We computed the formation energy, volume per atom and density of 8 crystals of space group P2/m at the PBEsol level in VASP, and the table gathers the values.

| crystal | formation energy (eV/atom) | volume per atom (Å³) | density (g/cm³) |
|---|---|---|---|
| Cu3AuSn4 | -0.11 | 19.39 | 9.2 |
| TiAl | -0.33 | 15.90 | 3.9 |
| LiAgF | -1.52 | 12.96 | 5.7 |
| GaCd2AgO4 | -1.01 | 12.30 | 7.9 |
| ZrNb3O8 | -2.82 | 11.97 | 5.8 |
| Co2Ni4PdPt | 0.03 | 11.68 | 11.6 |
| CoNi2Cu | 0.08 | 10.61 | 9.4 |
| TiMo3N4 | -0.94 | 9.69 | 8.4 |

Looking at the formation energy, the largest value belongs to CoNi2Cu (0.08 eV/atom) and the smallest to ZrNb3O8 (-2.82 eV/atom). Crystals with a higher formation energy tend to have a higher density as well, though not necessarily without exceptions. One departure concerns TiAl and GaCd2AgO4. With -0.33 eV/atom, TiAl has a higher formation energy than GaCd2AgO4 with -1.01 eV/atom, but its density is lower: 3.9 g/cm³ compared with 7.9 g/cm³.